**Calculated mean nearest-neighbour distance, basal-plane Drude plasma energy, elastic constant C12 and basal-plane product of resistivity and mean free path of crystals of space group P4/mmm**

This page collects calculated mean nearest-neighbour distance, basal-plane Drude plasma energy, elastic constant C12 and basal-plane product of resistivity and mean free path for 7 crystals of space group P4/mmm. The calculations used r2SCAN as implemented in the unnamed plane-wave code.

```
crystal   mean nearest-neighbour distance (Å)  basal-plane Drude plasma energy (eV)  C12 (GPa)  basal-plane product of resistivity and mean free path (×10⁻¹⁶ Ω m²)
TiAgIr2                                  2.74                                  4.64        176                                                                  9.0
TiAl2Ag                                  2.81                                  4.16         80                                                                 16.8
Ta2AlCu                                  2.76                                  5.57         89                                                                  8.4
Ta3GaRu2                                 2.74                                  4.76        111                                                                 10.4
ZrTaC2                                   2.28                                  6.34        178                                                                 10.5
TiAlMo2                                  2.62                                  3.21        137                                                                 18.5
NiAgIr2                                  2.66                                  7.16        214                                                                  5.1
```

There is a general tendency for the mean nearest-neighbour distance to be smaller in crystals where the elastic constant C12 is higher. TiAgIr2 goes against this tendency. Its elastic constant C12 is higher than that of TiAlMo2 (176 GPa against 137 GPa), yet its mean nearest-neighbour distance is larger (2.74 Å against 2.62 Å). Of all entries, TiAl2Ag reaches the largest mean nearest-neighbour distance with 2.81 Å, while ZrTaC2 stays at 2.28 Å, the smallest value listed.